**Point defects in crystals that contain arsenic and their outward shift of the neighbours, defect formation energy and maximum shift of a host atom**

The outward shift of the neighbours, defect formation energy and maximum shift of a host atom of 9 point defects in crystals that contain arsenic were calculated with r2SCAN in VASP 6.6.1, and the results are collected in the following table.

```
crystal      crystal structure                                                defect  mean outward shift of neighbours (Å)  defect formation energy (eV)  max. shift of a host atom (Å)
ScAs                 rock salt                          As vacancy, cell of 31 atoms                                  0.06                          0.23                           0.06
AlGa2As3                  Imm2  As vacancy (next to 1 Al and 3 Ga), cell of 29 atoms                                 −0.17                          3.99                           0.59
TaSiAs                  P4/nmm                   Ta-on-As antisite, cell of 24 atoms                                  0.00                          3.19                           0.09
Al3Ga5As8                 P3m1     As-on-Ga antisite (site 2 of 5), cell of 48 atoms                                  0.14                          2.31                           0.20
MgBe2As2                 P-3m1                   Be-on-Mg antisite, cell of 45 atoms                                 −0.02                          1.94                           0.12
B12AsP                     R3m                     B-on-P antisite, cell of 56 atoms                                 −0.09                          4.56                           0.20
AlGa4As5                    Cm            As vacancy (site 3 of 5), cell of 29 atoms                                 −0.22                          3.92                           0.70
AlIn2As3                 I-4m2                          In vacancy, cell of 29 atoms                                 −0.28                          4.00                           0.39
Ga2In2SbAs3                 Pm    As-on-Ga antisite (next to 4 As), cell of 32 atoms                                  0.13                          1.90                           0.18
```

The outward shift of the neighbours ranges from −0.28 Å for the In vacancy in AlIn2As3 to 0.14 Å for the As-on-Ga antisite in Al3Ga5As8. Outward shift of the neighbours and defect formation energy are negatively correlated in this set: crystals whose outward shift of the neighbours is larger mostly have a lower defect formation energy. This does not apply to every pair. The As-on-Ga antisite in Al3Ga5As8 has a larger outward shift of the neighbours than the As vacancy in ScAs (0.14 Å and 0.06 Å) and nevertheless a higher defect formation energy (2.31 eV and 0.23 eV). Among the entries, 4 crystals contain aluminium. Their mean outward shift of the neighbours is −0.13 Å, against 0.02 Å for the rest of the table.

Defect energies are for neutral defects, with atoms exchanged with the pure elements.